Calculations with PBEsol in the unnamed code were carried out for 13 point defects in crystals that contain tin. The table gives the resulting change in volume per atom and distance to the site's neighbours.

\begin{tabular}{lrrrr}
\hline
crystal & crystal structure & defect & change in volume (\%) & mean distance to neighbours (Å) \\
\hline
Sc2Au2GeSn & P-4m2 & 25\% Pb & 7.69 & 2.986 \\
CoSn2 & I4/mcm & 25\% Sb & 0.78 & 3.129 \\
Ca3SnO & Pm-3m & 25\% Bi & 0.41 & 3.415 \\
CuAuSn8 & C222 & 12.5\% Sb & 0.24 & 2.952 \\
Au5Sn & R32 & 5\% Ga & 0.08 & 2.924 \\
Zr5Sn2C3 & R-3m & N-doped, cell of 30 atoms & -0.60 & 2.301 \\
Ge4Sn2Te3Se3 & Cm & 11.1\% Sb & -0.66 & 2.944 \\
Ge5Sn & C2/m & 25\% As & -0.90 & 2.518 \\
Si3Ge6SnPb2 & P31m & In-doped, cell of 36 atoms & -1.02 & 2.582 \\
SnSeO4 & Pnma & In-doped, cell of 24 atoms & -1.34 & 2.278 \\
MgCdSn2O6 & R3 & V-doped, cell of 40 atoms & -1.47 & 1.960 \\
Sr4SnO6 & R-3c & Ge-doped, cell of 44 atoms & -1.48 & 1.971 \\
SiGe2Sn & P-4m2 & 25\% B & -5.15 & 2.170 \\
\hline
\end{tabular}

Crystals with a larger change in volume per atom tend to have a larger distance to the site's neighbours as well, although the relation is not strict. One departure from the trend concerns Sc2Au2GeSn with 25% Pb and Ca3SnO with 25% Bi. With a change in volume per atom of 7.69 %, Sc2Au2GeSn with 25% Pb lies above Ca3SnO with 25% Bi at 0.41 %, but its distance to the site's neighbours, 2.986 Å, is smaller than that of Ca3SnO with 25% Bi, 3.415 Å.

For the 3 crystals that contain gold, the distance to the site's neighbours averages 2.954 Å. The corresponding figure for the other crystals is 2.527 Å. The distance to the site's neighbours ranges from 1.960 Å for V-doped MgCdSn2O6 to 3.415 Å for Ca3SnO with 25% Bi.